The following table gives minimum direct gap, mean nearest-neighbour distance and electron affinity for 15 films with (010) faces that contain phosphorus. These are calculated values, obtained with VASP at the PBE level.

<table>
<tr><th>crystal</th><th>crystal structure</th><th>film</th><th>minimum direct gap (eV)</th><th>mean nearest-neighbour distance (Å)</th><th>electron affinity (eV)</th></tr>
<tr><td>In3SbAsP(010)</td><td>Imm2</td><td>4.4 Å</td><td>0.961</td><td>2.6099</td><td>3.8</td></tr>
<tr><td>Al2Ga4Sb4AsP(010)</td><td>–</td><td>9 Å, P at the surface</td><td>0.657</td><td>2.5540</td><td>4.0</td></tr>
<tr><td>AlIn2SbP2(010)</td><td>Imm2</td><td>10.7 Å</td><td>0.545</td><td>2.5473</td><td>4.1</td></tr>
<tr><td>AlIn4SbP4(010)</td><td>Cm</td><td>4.2 Å</td><td>1.730</td><td>2.4753</td><td>3.6</td></tr>
<tr><td>Ga3SbAsP(010)</td><td>Cm</td><td>6.2 Å</td><td>0.731</td><td>2.4466</td><td>4.7</td></tr>
<tr><td>Ga6As5P(010)</td><td>Cm</td><td>6.1 Å</td><td>0.766</td><td>2.4422</td><td>4.7</td></tr>
<tr><td>AlGa2As2P(010)</td><td>Imm2</td><td>18.0 Å</td><td>1.333</td><td>2.4171</td><td>4.2</td></tr>
<tr><td>Al3SbAsP(010)</td><td>Imm2</td><td>4.1 Å</td><td>1.374</td><td>2.4143</td><td>3.6</td></tr>
<tr><td>AlGa2SbP2(010)</td><td>–</td><td>12 Å, Sb at the surface</td><td>0.594</td><td>2.3965</td><td>4.1</td></tr>
<tr><td>Al2GaIn2P5(010)</td><td>Cm</td><td>8.0 Å</td><td>1.616</td><td>2.3960</td><td>4.1</td></tr>
<tr><td>Ga4As3P(010)</td><td>Cm</td><td>4.0 Å</td><td>1.804</td><td>2.3804</td><td>3.7</td></tr>
<tr><td>Al2GaP3(010)</td><td>Cc</td><td>17.5 Å</td><td>1.634</td><td>2.3665</td><td>4.4</td></tr>
<tr><td>Al4AsP3(010)</td><td>Cm</td><td>7.9 Å</td><td>1.545</td><td>2.3609</td><td>4.3</td></tr>
<tr><td>AlGa3As2P2(010)</td><td>Cm</td><td>4.0 Å</td><td>1.947</td><td>2.3473</td><td>3.7</td></tr>
<tr><td>AlGa3AsP3(010)</td><td>Cm</td><td>3.9 Å</td><td>2.036</td><td>2.3249</td><td>3.7</td></tr>
</table>

Crystals whose minimum direct gap is larger mostly show a smaller mean nearest-neighbour distance. AlIn4SbP4(010) and AlGa2SbP2(010) are an exception: the minimum direct gap of AlIn4SbP4(010) is larger (1.730 eV against 0.594 eV), but its mean nearest-neighbour distance of 2.4753 Å is larger than that of AlGa2SbP2(010) (2.3965 Å). For mean nearest-neighbour distance, the extremes are In3SbAsP(010) at 2.6099 Å and AlGa3AsP3(010) at 2.3249 Å, the former being the largest and the latter the smallest in the table.